Calculated mean nearest-neighbour distances of crystals of space group Aem2

We calculated the mean nearest-neighbour distances of 12 crystals of space group Aem2 with PET-OMAD-S, using UPET 0.3.1, and list them in the following table. The listed mean atomic mass derives from composition alone, not from the calculations.

| crystal | mean atomic mass (u) | mean nearest-neighbour distance (Å) |
|---|---|---|
| AlGaIn2N4 | 48 | 1.965 |
| CdGeAs2 | 84 | 2.464 |
| AlIn3AsP3 | 67 | 2.449 |
| CdCu2SnTeSe3 | 90 | 2.467 |
| InAgS2 | 72 | 2.452 |
| Ga2CuAgSe4 | 78 | 2.403 |
| CdSiAs2 | 73 | 2.405 |
| W2Si3Ge | 87 | 2.598 |
| CdPbAs2 | 117 | 2.637 |
| GaIn | 92 | 2.676 |
| CdSnAs2 | 95 | 2.601 |
| Mg4Te2SeS | 58 | 2.557 |

The largest mean nearest-neighbour distance in the table belongs to GaIn (2.676 Å), the smallest mean nearest-neighbour distance to AlGaIn2N4 (1.965 Å). The mean atomic mass is usually higher where the mean nearest-neighbour distance is larger. The trend does not hold for Mg4Te2SeS and Ga2CuAgSe4, among others: Mg4Te2SeS has the larger mean nearest-neighbour distance of the two (2.557 Å against 2.403 Å) but a lower mean atomic mass (58 u against 78 u). Going down the group, the mean nearest-neighbour distance rises at each step: CdSiAs2 2.405 Å, CdGeAs2 2.464 Å, CdSnAs2 2.601 Å, CdPbAs2 2.637 Å.